Computed distance to the site's neighbours and maximum gap near the Fermi level for point defects in crystals that contain indium

Here are the calculated distance to the site's neighbours and maximum gap near the Fermi level of 11 point defects in crystals that contain indium. Method: PBE, run in the unnamed plane-wave code.

| crystal | crystal structure | defect | mean distance to neighbours (Å) | max. gap near the Fermi level (eV) |
|---|---|---|---|---|
| ZnAlInSe4 | I-4 | As-doped, cell of 35 atoms | 2.520 | 1.0 |
| GaInO3 | R-3 | Cl-doped, cell of 40 atoms | 2.463 | 1.2 |
| Sc7InN8 | C2/m | Y-doped, cell of 48 atoms | 2.337 | 0.4 |
| ScInN2 | R-3m | Ga-doped, cell of 32 atoms | 2.245 | 0.9 |
| GaIn3O6 | R3 | N-doped, cell of 40 atoms | 2.194 | 0.6 |
| Sc3InN4 | Pmm2 | Mn-doped, +2% biaxial strain in the (001) plane, cell of 32 atoms | 2.126 | 0.6 |
| Ga3InO6 | Cm | N-doped, cell of 30 atoms | 1.977 | 1.3 |
| Al2Ga3In3N8 | Cm | Ge-doped, cell of 32 atoms | 1.975 | 0.6 |
| Zn2In2CdO6 | R3m | Al-doped, cell of 44 atoms | 1.832 | 0.5 |
| ScAlIn2N4 | P-42m | Si-doped, cell of 32 atoms | 1.799 | 1.3 |
| In2PO5 | P-1 | N-doped, cell of 32 atoms | 1.607 | 0.9 |

Knowing the maximum gap near the Fermi level of a crystal here does not tell much about its distance to the site's neighbours.